The following maximum zone-centre phonon frequency without LO shift and mean nearest-neighbour distance of 9 crystals of three elements were calculated with the chgnet package at the CHGNet 0.3.0 level.

\begin{tabular}{lrrr}
\hline
crystal & structure & max. phonon at Γ, no LO shift (cm⁻¹) & mean nearest-neighbour distance (Å) \\
\hline
MnInNi2 & Heusler & 138.22 & 2.62 \\
MnAlRu2 & Heusler & 188.30 & 2.59 \\
ZrHfO2 & P321 & 374.38 & 2.18 \\
Nb3MoO6 & R3 & 689.12 & 2.12 \\
Cr2S3O3 & Cmmm & 473.45 & 2.01 \\
Cr3NiO6 & R3 & 427.92 & 1.98 \\
Fe2SbO5 & I4\_1/amd & 737.88 & 1.96 \\
CoPtO2 & R-3m & 474.35 & 1.96 \\
HfWO5 & Pmma & 956.64 & 1.94 \\
\hline
\end{tabular}

Crystals with a larger mean nearest-neighbour distance mostly have a lower maximum zone-centre phonon frequency without LO shift, though not without exception. Nb3MoO6 and Cr3NiO6 go against this tendency: Nb3MoO6 has the larger mean nearest-neighbour distance (2.12 Å against 1.98 Å), yet its maximum zone-centre phonon frequency without LO shift is higher (689.12 cm⁻¹ against 427.92 cm⁻¹).